**A table of crystals of three elements with their band gap and effective hole mass**

In this exercise we look at 9 crystals of three elements. For each one, the band gap and effective hole mass were calculated with r2SCAN+D3(BJ), using the unnamed plane-wave code.

<table>
<tr><th>crystal</th><th>structure</th><th>band gap (eV)</th><th>hole mass (mₑ)</th></tr>
<tr><td>MgH6C2</td><td>P2_1/c</td><td>4.1</td><td>2.2</td></tr>
<tr><td>ScGaN2</td><td>P3m1</td><td>2.7</td><td>2.6</td></tr>
<tr><td>ThCaBr6</td><td>Pmma</td><td>2.6</td><td>1.0</td></tr>
<tr><td>Al3Ga2As5</td><td>R3m</td><td>1.6</td><td>0.2</td></tr>
<tr><td>H16Se2C11</td><td>P-1</td><td>1.6</td><td>1.6</td></tr>
<tr><td>Ga2Se3S2</td><td>Cm</td><td>1.3</td><td>0.4</td></tr>
<tr><td>Ga2TeSe</td><td>P6_3mc</td><td>0.9</td><td>0.3</td></tr>
<tr><td>BiTeS2</td><td>C2</td><td>0.8</td><td>0.6</td></tr>
<tr><td>Bi4Sb2Te9</td><td>C2/m</td><td>0.6</td><td>0.2</td></tr>
</table>

Reading down the band gap column, MgH6C2 has the largest value at 4.1 eV, and Bi4Sb2Te9 has the smallest at 0.6 eV. In most rows, the effective hole mass is larger when the band gap is larger. This is a tendency rather than a strict rule. Compare Al3Ga2As5 and BiTeS2. Al3Ga2As5 has the larger band gap, 1.6 eV against 0.8 eV. But its effective hole mass, 0.2 mₑ, is smaller than the 0.6 mₑ of BiTeS2. The 3 crystals that contain tellurium have a mean band gap of 0.8 eV. For the others, the mean is 2.3 eV.